### Calculated lattice parameter a and minimum optical phonon frequency of crystals of space group P6_3mc

This table gives calculated values, not measured ones: the lattice parameter a and minimum optical phonon frequency of 11 crystals of space group P6_3mc, obtained with PBE in GPAW.

| crystal | a (Å) | min. optical phonon at Γ (cm⁻¹) |
|---|---|---|
| LiFeN | 2.98 | 61.79 |
| SiC | 3.10 | 190.47 |
| WC | 3.16 | 30.43 |
| TaC | 3.43 | 70.82 |
| Ge3C | 3.66 | 53.07 |
| ZnS | 3.85 | 55.60 |
| Zn2SeS | 3.94 | 44.32 |
| SiGe3 | 4.01 | 50.66 |
| MgZnSe2 | 4.14 | 35.35 |
| Ge3Sn | 4.23 | 38.15 |
| Hg2SeS | 4.34 | 19.40 |

Of all entries, SiC reaches the highest minimum optical phonon frequency (190.47 cm⁻¹), while Hg2SeS shows the lowest (19.40 cm⁻¹). A higher minimum optical phonon frequency tends to go with a smaller lattice parameter a in this table. The tendency does not hold between SiGe3 and WC: the minimum optical phonon frequency is 50.66 cm⁻¹ for SiGe3 and 30.43 cm⁻¹ for WC, but the lattice parameter a is 4.01 Å for SiGe3 and 3.16 Å for WC, so SiGe3 has the larger lattice parameter a. Averaged over the 4 crystals that contain carbon, the minimum optical phonon frequency is 86.20 cm⁻¹, compared with 43.61 cm⁻¹ for the rest.